# Crystals that contain indium: minimum optical phonon frequency, mean nearest-neighbour distance, maximum zone-centre phonon frequency without LO shift and density

All minimum optical phonon frequency, mean nearest-neighbour distance, maximum zone-centre phonon frequency without LO shift and density values in the following table come from PET-MAD-S 1.6 calculations in UPET. The table covers 18 crystals that contain indium.

| crystal | structure | min. optical phonon at Γ (cm⁻¹) | mean nearest-neighbour distance (Å) | max. phonon at Γ, no LO shift (cm⁻¹) | density (g/cm³) |
|---|---|---|---|---|---|
| In6Sb3As2P | Pm | 34.14 | 2.6632 | 292.46 | 5.51 |
| Ba2InSbO6 | P4/mmm | 86.68 | 2.1846 | 703.87 | 6.97 |
| AlIn2AsP2 | Cm | 65.51 | 2.4490 | 408.51 | 4.42 |
| LuIn2Ge | P4/mmm | -43.47 | 2.9924 | 155.10 | 9.05 |
| Ga3InSb4 | Pm | 40.13 | 2.6751 | 214.46 | 5.53 |
| Mg2InN | Cmcm | 25.77 | 2.3064 | 572.06 | 4.36 |
| Y2ScInN4 | R3m | 94.58 | 2.3516 | 613.47 | 6.14 |
| Al3In2P4N | R3m | 41.47 | 2.2827 | 707.42 | 3.66 |
| Al3In3Sb5As | P3m1 | 25.65 | 2.6891 | 326.29 | 4.95 |
| Sc5InN6 | P4/mmm | 108.63 | 2.2294 | 630.05 | 5.10 |
| AlGa2InSb4 | P3m1 | 33.16 | 2.6836 | 315.62 | 5.22 |
| AlGa2In3Sb6 | P3m1 | 25.76 | 2.7260 | 316.15 | 5.36 |
| Sc3InN4 | Pm-3m | 170.12 | 2.2674 | 528.01 | 5.44 |
| AlGaIn2N4 | Cm | 108.70 | 1.9654 | 710.48 | 6.03 |
| AlIn2SbN2 | Imm2 | 56.39 | 2.1654 | 626.76 | 5.97 |
| Al6InSb5As2 | Imm2 | 37.93 | 2.6117 | 345.92 | 4.34 |
| LiIn2Cu3 | P-3m1 | 41.39 | 2.5168 | 314.41 | 6.58 |
| Zr3In | I4/mmm | 119.40 | 3.0909 | 198.85 | 7.20 |

The largest mean nearest-neighbour distance in the table belongs to Zr3In (3.0909 Å), the smallest to AlGaIn2N4 (1.9654 Å). Crystals with a larger mean nearest-neighbour distance mostly have a lower maximum zone-centre phonon frequency without LO shift. There are exceptions, such as Al3In2P4N and AlIn2SbN2: Al3In2P4N has the larger mean nearest-neighbour distance (2.2827 Å against 2.1654 Å), yet its maximum zone-centre phonon frequency without LO shift is higher (707.42 cm⁻¹ against 626.76 cm⁻¹). If a frequency in this table is negative, read it as imaginary. I treat an imaginary frequency as a sign that the structure is not stable in the form given here.